# Calculated surface energy and mean nearest-neighbour distance across films that contain tin

We run the unnamed code with PBEsol on 6 films that contain tin and report their calculated surface energy and mean nearest-neighbour distance in the table.

```
crystal	crystal structure	film	surface energy (J/m²)	mean nearest-neighbour distance (Å)
SnO2(101)	rutile	10.7 Å	1.56	2.030
SrSnO3(001)	Pnma	5.7 Å	1.09	2.082
NiCuAgSn(010)	P2_1/m	8.6 Å	1.11	2.587
CdSn3Se4(10-10)	R-3m	6.0 Å	0.38	2.678
Au5Sn(10-10)	R32	4.4 Å	0.97	2.716
SnPb4TeSe4(010)	R3m	6.5 Å	0.49	2.773
```

A larger mean nearest-neighbour distance tends to go with a lower surface energy in this set. One exception involves NiCuAgSn(010) and SrSnO3(001). The mean nearest-neighbour distance of NiCuAgSn(010) is larger (2.587 Å against 2.082 Å), but its surface energy is higher (1.11 J/m² against 1.09 J/m²). SnPb4TeSe4(010) shows the largest mean nearest-neighbour distance in the table (2.773 Å), while SnO2(101) shows the smallest (2.030 Å).